Calculated defect formation energy and gap between filled and empty levels for point defects in crystals that contain hydrogen

For 14 point defects in crystals that contain hydrogen, defect formation energy and gap between filled and empty levels were calculated with PBEsol, using the unnamed code. The results are collected below.

| crystal | crystal structure | defect | defect formation energy (eV) | gap between filled and empty levels (eV) |
|---|---|---|---|---|
| LiH2N | I-4 | H interstitial, cell of 65 atoms | 1.79 | 0.000 |
| InHO2 | Pmn2_1 | H interstitial, cell of 33 atoms | 0.99 | 0.000 |
| CdHClO | P6_3mc | Cd vacancy, cell of 31 atoms | 5.75 | 0.000 |
| KLaZnH6 | P3m1 | H vacancy (site 2 of 2), cell of 53 atoms | 1.08 | 0.000 |
| ZnH4SeN2 | P2_1 | Zn-on-Se antisite, cell of 32 atoms | 4.30 | 0.000 |
| CsRb3H4 | Pm-3m | H vacancy (next to 2 Cs and 4 Rb), cell of 31 atoms | 0.87 | 0.000 |
| MnHO2 | P2_1/c | O vacancy (3-fold site), cell of 31 atoms | 4.05 | 0.410 |
| Rb3KH2F2 | I4/mmm | H vacancy, cell of 31 atoms | 1.07 | 0.627 |
| LiHS | Ama2 | Li vacancy, cell of 47 atoms | 3.68 | 0.653 |
| RbGaSbH | P3m1 | Ne interstitial, cell of 37 atoms | 0.69 | 0.718 |
| MgAl2H8 | – | Al vacancy, sheet, cell of 43 atoms | 6.19 | 1.408 |
| PH4F | P6_3mc | H vacancy (next to 1 P), cell of 35 atoms | 1.68 | 1.687 |
| ZnH2O2 | – | O vacancy, sheet, cell of 34 atoms | 3.42 | 2.276 |
| Al2H2SO3 | – | S vacancy, sheet, cell of 31 atoms | 0.44 | 2.992 |

Compared crystal by crystal, gap between filled and empty levels and defect formation energy follow no recognizable pattern. Each defect is neutral. Its energy assumes that atoms are exchanged with the pure elements.